# Calculated values of elastic constant C33 and elastic constant C12 for a set of crystals of space group I-4

Each row below is one of 11 crystals of space group I-4, with its elastic constant C33 and elastic constant C12 as calculated by VASP using PBEsol.

```
crystal,C33 (GPa),C12 (GPa)
HfSnSe4,28.74,5.97
AlSbO4,31.93,-6.58
In2CdSe4,43.06,21.88
Al2CdTe4,45.13,18.93
LiCdAgSiSe4,55.63,42.60
AlGaCdS4,56.34,27.64
Al2HgS4,59.72,27.44
MgHgPb2As4,63.28,41.24
Al5BiP4,112.67,48.63
Zn2AlPN4,288.67,142.29
Si4GeC5,377.23,92.81
```

At the upper end of the elastic constant C33 range is Si4GeC5, with 377.23 GPa. At the lower end is HfSnSe4, with 28.74 GPa. On the whole, elastic constant C12 and elastic constant C33 rise together here: a higher elastic constant C12 usually comes with a higher elastic constant C33. An example that goes the other way: the elastic constant C12 of LiCdAgSiSe4 (42.60 GPa) is higher than that of Al2HgS4 (27.44 GPa), and still LiCdAgSiSe4 has a lower elastic constant C33, 55.63 GPa compared with 59.72 GPa.